For 11 crystals that contain tellurium, we calculated the band gaps with HSE06 as implemented in VASP. The crystal structures had been relaxed beforehand with a different method, rVV10. The column for mean atomic mass is derived from the formula, not from the calculations.

\begin{tabular}{lrrr}
\hline
crystal & structure & mean atomic mass (u) & band gap (eV) \\
\hline
WTe2 & Pa-3 & 146.35 & 0.00 \\
Ca2Bi2Te5 & P-3m1 & 126.24 & 0.00 \\
TiTeS & P3m1 & 69.18 & 0.00 \\
InGeBiTe4 & R3m & 129.55 & 0.47 \\
PbAs2Te2S2 & R-3m & 96.62 & 0.74 \\
GeSnBi4Te8 & C2/m & 146.29 & 0.77 \\
Cr2SiGeTe6 & R3 & 97.03 & 0.80 \\
GeBi2Te4 & R-3m & 143.00 & 0.89 \\
Mo4Te7Se & Pm & 113.00 & 1.09 \\
Y2Ge2Te5 & P-3m1 & 106.79 & 1.29 \\
CdPbTe2 & P6\_3mc & 143.70 & 1.37 \\
\hline
\end{tabular}

The data give no clear sign that the band gap depends on the mean atomic mass. A similar mean atomic mass does not guarantee a similar band gap. WTe2 and CdPbTe2 have a mean atomic mass of 146.35 u and 143.70 u but a band gap of 0.00 eV and 1.37 eV. These calculations do not establish that every crystal considered here can be made. Some are known only on paper.